## Volume per atom, Poisson's ratio and elastic constant C11 calculated for crystals of space group I-42m

For 9 crystals of space group I-42m, the volume per atom, Poisson's ratio and elastic constant C11 were obtained from PET-MAD-S 1.6 calculations carried out in UPET, and the results are compiled below.

| crystal | volume per atom (Å³) | Poisson's ratio | C11 (GPa) |
|---|---|---|---|
| AlGaIn2Sb4 | 32.03 | 0.28 | 66 |
| AlCd2AgSe4 | 26.64 | 0.35 | 66 |
| HfZnCu2Se4 | 22.84 | 0.40 | 78 |
| Cu2HgPbS4 | 22.19 | 0.36 | 80 |
| Cu2HgSiS4 | 19.20 | 0.33 | 101 |
| Be2InCuS4 | 17.54 | 0.29 | 116 |
| Be2AlCuS4 | 16.37 | 0.27 | 127 |
| Be2GaCuS4 | 16.45 | 0.27 | 129 |
| Al2GaBN4 | 9.33 | 0.23 | 351 |

As a general tendency, crystals whose elastic constant C11 is higher have a smaller volume per atom. An exception is provided by Be2GaCuS4 and Be2AlCuS4: Be2GaCuS4 has the higher elastic constant C11 (129 GPa against 127 GPa), yet its volume per atom is larger (16.45 Å³ against 16.37 Å³). No uniform trend in elastic constant C11 is observed along the series Be2AlCuS4 127 GPa, Be2GaCuS4 129 GPa, Be2InCuS4 116 GPa, in which one element is exchanged for successively heavier members of the same group.